# Crystals of space group Cm that contain nitrogen: calculated band gaps

For 9 crystals of space group Cm that contain nitrogen, we calculated the band gaps with PBE, using GPAW, and the results are collected in the table below. The crystal structures used here had been relaxed beforehand with a different method, PBEsol. The column for mean atomic mass is derived from each formula and does not depend on the calculations.

\begin{tabular}{lrr}
\hline
crystal & band gap (eV) & mean atomic mass (u) \\
\hline
In3B3AsN5 & 0.00 & 43.49 \\
ZrHf2TiN4 & 0.00 & 69.01 \\
Hf2Ti2NbN5 & 0.00 & 61.57 \\
NbW2CN2 & 0.00 & 83.44 \\
Sc2AlGaN4 & 1.00 & 30.33 \\
Sc2AsN & 1.01 & 44.71 \\
Y3AlGa2N6 & 1.66 & 43.10 \\
Y3ScSi6N8O6 & 2.68 & 28.68 \\
ZrSiN2O & 2.85 & 32.66 \\
\hline
\end{tabular}

Crystals with a larger band gap tend to have a lower mean atomic mass. Compare Y3AlGa2N6 with Sc2AlGaN4. The band gap is larger for Y3AlGa2N6 (1.66 eV against 1.00 eV), but the mean atomic mass of Y3AlGa2N6 is higher (43.10 u against 30.33 u).